Table of surface energy and mean nearest-neighbour distance for films that contain cobalt

The following table summarises surface energy and mean nearest-neighbour distance for 10 films that contain cobalt. The values were computed in LAMMPS 22 Jul 2025 at the MEAM level.

```
crystal       crystal structure    film  surface energy (J/m²)  mean nearest-neighbour distance (Å)
CoCu2(110)             fluorite   3.9 Å                   0.82                                2.376
Co2Cu(100)               I4/mmm   3.8 Å                   1.87                                2.403
FeCo2(0001)           CdI2 type  12.3 Å                   1.91                                2.497
Co2Pd(10-10)           P6_3/mmc   7.2 Å                   1.98                                2.446
CoPd(100)                  Pmmn   7.9 Å                   2.03                                2.533
Co6Pd(100)                 C2/m   4.2 Å                   2.06                                2.386
Co3Pd2(001)                C2/m   8.2 Å                   2.19                                2.527
FeCo(010)                  Cmmm   8.0 Å                   2.24                                2.407
Fe4Co(0001)                R-3m  12.3 Å                   2.74                                2.417
Fe2Co3(001)              I4/mmm   7.1 Å                   2.74                                2.445
```

For the crystals listed, the surface energy shows no clear dependence on the mean nearest-neighbour distance. Among the 4 crystals that contain iron, the surface energy averages 2.41 J/m², against 1.82 J/m² among the others.